Density of states near the Fermi level, density and volume per atom across a set of crystals of three elements

Calculated values of density of states near the Fermi level, density and volume per atom for 15 crystals of three elements are collected in the table. The calculations used revPBE in GPAW.

| crystal | DOS within 0.2 eV of the Fermi level (states/eV per atom) | density (g/cm³) | volume per atom (Å³) |
|---|---|---|---|
| TiNbC2 (P4/mmm) | 0.328 | 6.3 | 10.860 |
| ZrMoN2 (P-6m2) | 0.589 | 8.1 | 11.088 |
| TaNbC2 (P4/mmm) | 0.344 | 10.9 | 11.336 |
| ZrMoC2 (P4/mmm) | 0.440 | 7.5 | 11.662 |
| Co2NiSi6 (I4/mmm) | 0.263 | 4.8 | 13.175 |
| NiMoSi (half-Heusler) | 0.795 | 6.8 | 14.872 |
| HfWSi (I4mm) | 0.441 | 12.6 | 17.149 |
| MgTl2C2 (P-3m1) | 0.343 | 8.4 | 17.988 |
| ScAlAu (P6_3mc) | 0.577 | 7.8 | 19.010 |
| LaAl3Au (I4mm) | 0.269 | 6.5 | 21.461 |
| NaTiAs (P4/nmm) | 0.900 | 3.7 | 21.888 |
| MgSnS2 (P4/mmm) | 0.047 | 3.9 | 22.213 |
| Sc2PCl3 (P4/mmm) | 0.331 | 2.7 | 23.496 |
| Sc2PBr3 (P4/mmm) | 0.367 | 3.8 | 26.358 |
| Sc2PI3 (P4/mmm) | 0.457 | 4.4 | 31.204 |

Across the table, the density and the density of states near the Fermi level vary without a clear connection.